### Crystals that contain selenium: calculated shear modulus and elastic constant C12

For 12 crystals that contain selenium, the shear modulus and elastic constant C12 given in the table were obtained from PET-OMAD-S calculations performed with UPET 0.3.1.

| crystal | shear modulus (GPa) | C12 (GPa) |
|---|---|---|
| Na3PSe4 (P-42_1c) | 10.40 | 13.7 |
| MgHgSe2 (P-4m2) | 13.33 | 32.0 |
| WPbSe4 (I4_1/a) | 9.63 | 32.7 |
| Zn2HgTe2Se (P3m1) | 19.25 | 35.2 |
| Zn3Be2Te3Se2 (R3m) | 28.61 | 36.9 |
| Mg3Sn3SeS5 (P3m1) | 33.91 | 37.3 |
| Mg2SeS (R3m) | 14.60 | 39.5 |
| Be3Cd3Se2S4 (P3m1) | 24.80 | 44.0 |
| ZnSe2 (Pa-3) | 30.73 | 47.6 |
| AgSe3 (P4/mmm) | 10.58 | 56.4 |
| Ge2SeS (P4/mmm) | 34.93 | 72.1 |
| Mg6WSeO12 (R-3) | 75.23 | 86.1 |

- The elastic constant C12 ranges from 13.7 GPa for Na3PSe4 to 86.1 GPa for Mg6WSeO12.
- Across the table, the elastic constant C12 generally follows the shear modulus: where the shear modulus is higher, the elastic constant C12 is usually higher too.
- For Zn3Be2Te3Se2 and AgSe3 the tendency does not hold. With 28.61 GPa, the shear modulus of Zn3Be2Te3Se2 is higher than the 10.58 GPa of AgSe3, yet its elastic constant C12, 36.9 GPa, is lower than 56.4 GPa.
- While the shear modulus hardly differs between Na3PSe4 (10.40 GPa) and AgSe3 (10.58 GPa), the elastic constant C12 does, being 13.7 GPa for the former and 56.4 GPa for the latter.